The table lists the ionisation energy, minimum direct gap and electron affinity of 13 films that contain arsenic, calculated with HSEsol in VASP 6.6.1. The structures used in these calculations had previously been relaxed with PBE.

```
crystal            crystal structure    film  ionisation energy (eV)  minimum direct gap (eV)  electron affinity (eV)
Al2AsP(11-20)                   P3m1   7.9 Å                   6.158                      2.5                   3.691
Al5AsP4(11-20)                   R3m   7.9 Å                   6.156                      2.2                   4.163
Al5As3P2(11-20)                  R3m   8.0 Å                   6.000                      2.1                   4.119
AlIn2AsP2(11-20)                P3m1   4.2 Å                   6.000                      2.7                   3.414
Al3As2P(11-20)                  P3m1  10.0 Å                   5.960                      1.7                   4.478
AlAs(110)                zinc blende   6.1 Å                   5.861                      1.2                   4.961
B2SbAs(11-20)                   P3m1   3.6 Å                   5.771                      1.8                   4.106
AlIn2As3(11-20)                 P3m1   4.3 Å                   5.768                      2.4                   3.452
Al2SbAs(11-20)                  P3m1   8.4 Å                   5.610                      2.0                   3.679
Ga4InAs5(100)                   Imm2   6.2 Å                   5.474                      1.1                   4.549
GaIn2SbAs2(11-20)               P3m1   8.8 Å                   5.264                      1.3                   3.916
In2SbAs(100)                  Pmn2_1   6.8 Å                   5.200                      0.9                   4.319
GaInSbAs(100)                   Pmm2  10.9 Å                   4.990                      1.0                   3.973
```

With some exceptions, the crystals with a larger minimum direct gap are also those with a higher ionisation energy. Compared with Al3As2P(11-20), AlIn2As3(11-20) has a larger minimum direct gap (2.4 eV against 1.7 eV) and nevertheless a lower ionisation energy (5.768 eV against 5.960 eV). Likewise, the minimum direct gap of Al2SbAs(11-20) (2.0 eV) is larger than that of AlAs(110) (1.2 eV), while the ionisation energy of Al2SbAs(11-20) (5.610 eV) is lower than that of AlAs(110) (5.861 eV).